### Electron affinity and minimum direct gap calculated for films that contain nitrogen

For 9 films that contain nitrogen, the electron affinity and minimum direct gap were calculated with PBE0 using the unnamed plane-wave code, and the results are collected in the table. The geometries came from an earlier relaxation with PBEsol.

| crystal | crystal structure | film | electron affinity (eV) | minimum direct gap (eV) |
|---|---|---|---|---|
| ScAlN2(110) | P4/mmm | 17.2 Å | 1.610 | 2.9 |
| Si2N2O(110) | Cmc2_1 | 18.8 Å | 2.024 | 6.2 |
| YScInN3(11-20) | P3m1 | 10.0 Å | 1.904 | 2.6 |
| Sc3InN4(11-20) | R-3m | 8.0 Å | 2.404 | 2.2 |
| Sc2AlInN4(11-20) | R-3m | 7.9 Å | 2.386 | 2.3 |
| ScInN2(110) | P4/mmm | 11.4 Å | 2.855 | 2.3 |
| NaScZn4N4(100) | P2/m | 5.8 Å | 1.880 | 2.5 |
| GaIn3N4(11-20) | R3m | 8.6 Å | 4.125 | 2.1 |
| Ca2VN3(001) | C2/c | 11.5 Å | 2.006 | 3.5 |

The largest electron affinity in the table was found for GaIn3N4(11-20) (4.125 eV), the smallest electron affinity for ScAlN2(110) (1.610 eV). On the whole, the electron affinity was smaller where the minimum direct gap was larger, although the tendency was not strict. The tendency did not hold for Si2N2O(110) and NaScZn4N4(100). Although the minimum direct gap of Si2N2O(110) was larger (6.2 eV, compared with 2.5 eV), its electron affinity came out larger (2.024 eV, compared with 1.880 eV). Splitting the table gave a mean electron affinity of 2.735 eV for the 5 crystals that contain indium and of 1.880 eV for the rest.